We calculate the refractive index at 193 nm and refractive index at 589 nm of 15 crystals of four elements with mBJ, using VASP, and collect the results in the table below. A relaxation with r2SCAN precedes these calculations and fixes the structures. Unlike the other columns, the mean atomic mass results from the formula alone.

```
crystal     structure  refractive index at 193 nm  refractive index at 589 nm  mean atomic mass (u)
Ba2PdPbO4      I4/mmm                        1.87                        3.57                 81.53
MgAg2GeSe4        I-4                        2.53                        2.97                 78.57
Ga2TeSeS           Cc                        2.05                        2.65                 75.62
CaAu2SiS4        I222                        2.25                        2.48                 73.79
ZrTiPb2O6      P4/mmm                        2.50                        2.54                 64.95
Al2TeSeS           Cc                        2.25                        2.45                 58.52
AlGa4In3P8         Pm                        1.66                        3.12                 56.13
TaNbIn2O8          P2                        2.37                        2.05                 52.62
CaAg2SiS4        I222                        2.18                        2.43                 51.52
Ba2ZrTiO6      P4/mmm                        2.36                        2.28                 50.97
Y2TaNbO8           P2                        2.57                        2.08                 48.30
AlGa4In3N8         Pm                        2.42                        2.43                 47.65
Mg4ZnHgO6       P-3m1                        1.91                        1.98                 38.27
LuScC3N6           Cm                        2.11                        2.23                 30.91
YScC3N6            Cm                        1.83                        2.24                 23.09
```

We find no clear connection between the refractive index at 589 nm and the refractive index at 193 nm here. Among the crystals, Y2TaNbO8 reaches the highest refractive index at 193 nm with 2.57, while AlGa4In3P8 shows the lowest refractive index at 193 nm with 1.66.